Listed below are 14 crystals of four elements. Their mean nearest-neighbour distance, density and maximum zone-centre phonon frequency without LO shift were calculated in CP2K 2026.2 with optB88-vdW. The mean atomic mass is not calculated but taken from the formula.

```
crystal,structure,mean nearest-neighbour distance (Å),density (g/cm³),mean atomic mass (u),"max. phonon at Γ, no LO shift (cm⁻¹)"
Pb4TeSeS2,Pm,2.931,7.139,137.44,208
CsKHCl,P4mm,2.778,2.620,52.12,754
CdHgAsCl,P3m1,2.678,5.572,105.84,188
AlCuAgPt,Pmmm,2.672,10.877,98.37,224
NbWTe2Se2,P3m1,2.668,7.612,114.98,277
IrRuSiGe,P4mm,2.577,11.561,98.50,365
GaInSbP,R3m,2.525,4.900,84.32,311
NbWSeS3,P3m1,2.478,6.339,75.32,408
LiCuBrCl,P3m1,2.396,3.493,46.46,373
Au3AsSeS2,Cm,2.389,8.228,115.56,358
Cu2ZnSnS4,I-42m,2.354,4.393,54.93,315
KScI2N2,P4/mbm,2.330,3.295,60.98,1772
HgSiBiN,P3m1,2.144,7.793,112.92,779
PtSiSnC,R3m,2.125,9.235,88.47,754
```

Mostly, a crystal with a larger mean nearest-neighbour distance has a lower maximum zone-centre phonon frequency without LO shift. An exception is CsKHCl: its mean nearest-neighbour distance is larger than that of Cu2ZnSnS4 (2.778 Å against 2.354 Å), yet its maximum zone-centre phonon frequency without LO shift is higher (754 cm⁻¹ against 315 cm⁻¹). Maximum zone-centre phonon frequency without LO shift is highest for KScI2N2 (1772 cm⁻¹) and lowest for CdHgAsCl (188 cm⁻¹).